Each row is one of 10 crystals of three elements, with its calculated shear modulus, volume per atom, density of states near the Fermi level and bulk modulus. The method was PBE, and the program was VASP 6.6.1.

```
crystal      structure  shear modulus (GPa)  volume per atom (Å³)  DOS within 0.2 eV of the Fermi level (states/eV per atom)  bulk modulus (GPa)
HfTi2C3         I4/mmm               174.91                 11.07                                                      0.143                 240
Rb2Sn2O5        P4/mmm                35.20                 16.96                                                      0.111                  72
NbCoRu2         P4/mmm               120.66                 13.87                                                      1.156                 257
Ni2CuSb        Heusler                27.23                 13.48                                                      0.534                 148
ZrAlCu2        Heusler                46.63                 15.28                                                      0.325                 128
CoPdSi    half-Heusler                58.95                 13.89                                                      0.620                 173
Zn2TeSe         P4/mmm                28.14                 21.78                                                      0.416                  61
BaCd3O4          Pm-3m                36.54                 16.08                                                      0.143                  96
ZnRuB4            Pmm2               109.94                  9.22                                                      0.385                 210
HfVN2           P4/mmm               151.50                 10.54                                                      0.706                 242
```

Sort the rows by shear modulus, and the bulk modulus mostly rises along with it. HfTi2C3 and NbCoRu2 go against this. HfTi2C3 has the higher shear modulus (174.91 GPa against 120.66 GPa) but the lower bulk modulus (240 GPa against 257 GPa). The shear modulus of HfTi2C3 is the highest here, at 174.91 GPa. That of Ni2CuSb is the lowest, at 27.23 GPa.